For 19 films that contain oxygen, the table gives the work function and maximum atomic spin moment as obtained from r2SCAN calculations carried out with the unnamed plane-wave code. These calculations start from structures relaxed with PBE, not with the method used for the properties themselves.

```
crystal           crystal structure                     film  work function (eV)  max. spin moment of an atom (μB)
TiNbO4(100)                   I-4m2                    5.9 Å                 3.7                               0.2
TiTaO4(110)                  I4_1md                    7.1 Å                 4.5                               0.2
Mg3Zn4Cu2O9(010)                  –  15 Å, Cu at the surface                 5.6                               0.6
LiLaVO4(100)                 P4/nmm                    3.8 Å                 2.7                               0.7
TiVO4(100)                   Pmn2_1                    8.7 Å                 4.7                               0.9
TiRuO4(010)                    Cmmm                    6.7 Å                 5.8                               1.0
VO2(100)                       C2/m                   17.2 Å                 4.9                               1.1
V2SO3(100)                        –    9 Å, S at the surface                 6.2                               1.2
Li2VO3(010)                      Cc                   12.7 Å                 5.0                               1.2
V2SeO3(100)                       –   9 Å, Se at the surface                 5.5                               1.2
TiV3O8(001)                    Immm                    9.8 Å                 5.8                               1.2
Hf3V3S4O8(110)                    –    7 Å, S at the surface                 6.2                               1.5
VTeO(100)                      Cmmm                   12.8 Å                 5.2                               1.6
Li2CrO3(010)                     Cc                   12.7 Å                 5.3                               2.1
Na2CoRuO4(010)                 C2/m                    7.6 Å                 3.3                               2.5
Na2CoSnO4(010)                 C2/m                    4.7 Å                 4.3                               2.5
FeCuSeO(11-20)                 P3m1                    7.0 Å                 5.4                               3.5
Fe2TeO6(001)               P4_2/mnm                   17.9 Å                 5.5                               3.9
SrEuO2(110)                  P4/mmm                    5.1 Å                 2.1                               6.5
```

Knowing the maximum atomic spin moment of a crystal in this table tells us little about its work function.